### Table: bulk modulus, Young's modulus and Poisson's ratio for crystals that contain lithium

This table lists the bulk modulus, Young's modulus and Poisson's ratio of 12 crystals that contain lithium. All values were calculated with PET-OMat-S in UPET.

| crystal | structure | bulk modulus (GPa) | Young's modulus (GPa) | Poisson's ratio |
|---|---|---|---|---|
| LiBeAs | P4/nmm | 60.12 | 101 | 0.221 |
| Li4BrCl3 | C2/m | 28.81 | 46 | 0.236 |
| RbLiSe | P4/nmm | 21.09 | 33 | 0.238 |
| Li6VBr7Cl | I4mm | 22.78 | 34 | 0.252 |
| Li3TaTe2Se2 | Cmm2 | 8.51 | 11 | 0.275 |
| LiTaO3 | cubic perovskite | 197.28 | 262 | 0.278 |
| Li2Ga2TeSe3 | Fmm2 | 35.01 | 44 | 0.288 |
| Li7Mo | Fm-3m | 21.79 | 23 | 0.321 |
| NaLi7 | Im-3m | 12.20 | 11 | 0.347 |
| Ca2LiMg2B3N6 | Fmmm | 91.59 | 82 | 0.351 |
| Li2InPd | F-43m | 56.72 | 47 | 0.363 |
| LiAu2 | CdI2 type | 88.84 | 49 | 0.409 |

The Young's modulus and the bulk modulus tend to rise together in this table. A crystal with a higher Young's modulus will most often have a higher bulk modulus. A few may break the pattern. Here is a case that breaks the rule. LiBeAs has a Young's modulus of 101 GPa, Ca2LiMg2B3N6 one of 82 GPa. So the Young's modulus is higher for LiBeAs. Its bulk modulus is 60.12 GPa, though, and that is lower than 91.59 GPa for Ca2LiMg2B3N6.